The table lists the electron affinity, ionisation energy and surface energy of 7 films with (11-20) faces, as calculated with r2SCAN in the unnamed plane-wave code.

| crystal | crystal structure | film | electron affinity (eV) | ionisation energy (eV) | surface energy (J/m²) |
|---|---|---|---|---|---|
| YScInN3(11-20) | P3m1 | 6.7 Å | 2.66 | 3.876 | 2.1 |
| MgZnO2(11-20) | R3m | 8.1 Å | 3.29 | 5.591 | 1.3 |
| MgMoN2(11-20) | P6_3/mmc | 5.8 Å | 3.32 | 3.339 | 3.3 |
| ZnAlInO4(11-20) | R3m | 4.9 Å | 4.09 | 5.858 | 1.4 |
| Al3As2P(11-20) | P3m1 | 10.0 Å | 4.48 | 5.709 | 0.9 |
| CdSnO3(11-20) | R3c | 11.1 Å | 5.50 | 6.750 | 1.3 |
| MnNiF6(11-20) | R-3 | 4.9 Å | 7.98 | 8.357 | 1.1 |

The ionisation energy ranges from 3.339 eV for MgMoN2(11-20) to 8.357 eV for MnNiF6(11-20). Where the electron affinity is larger, the ionisation energy is usually higher too. MgMoN2(11-20) does not follow this tendency. Compared with YScInN3(11-20), it has the larger electron affinity (3.32 eV against 2.66 eV), but the lower ionisation energy (3.339 eV against 3.876 eV).